## Crystals that contain germanium: minimum direct gaps

The table lists the minimum direct gaps of 7 crystals that contain germanium, calculated with PBE in VASP. Mean atomic masses are taken from the formula and were not calculated. The calculations say nothing about whether all of these crystals can be made. Some have been described only on paper.

| crystal | structure | minimum direct gap (eV) | mean atomic mass (u) |
|---|---|---|---|
| GeSnSb4Te8 | P1 | 0.21 | 121 |
| Zn2GeP2Br2 | C2 | 0.68 | 61 |
| HfGe2SnO8 | P-4m2 | 0.81 | 48 |
| Ge2SnN4 | R3m | 0.72 | 46 |
| Zn2GeO3 | P3m1 | 1.02 | 42 |
| HfSiGe2O8 | P-1 | 2.12 | 40 |
| ZrGe3O8 | Cm | 2.16 | 36 |

ZrGe3O8 has the largest minimum direct gap in the table (2.16 eV), and GeSnSb4Te8 has the smallest (0.21 eV). Crystals with a higher mean atomic mass mostly have a smaller minimum direct gap.

HfGe2SnO8 runs against this: its mean atomic mass is higher than that of Ge2SnN4 (48 u against 46 u), but its minimum direct gap is larger (0.81 eV against 0.72 eV). Mean minimum direct gap: 1.53 eV for the 4 crystals that contain oxygen, 0.54 eV for the rest.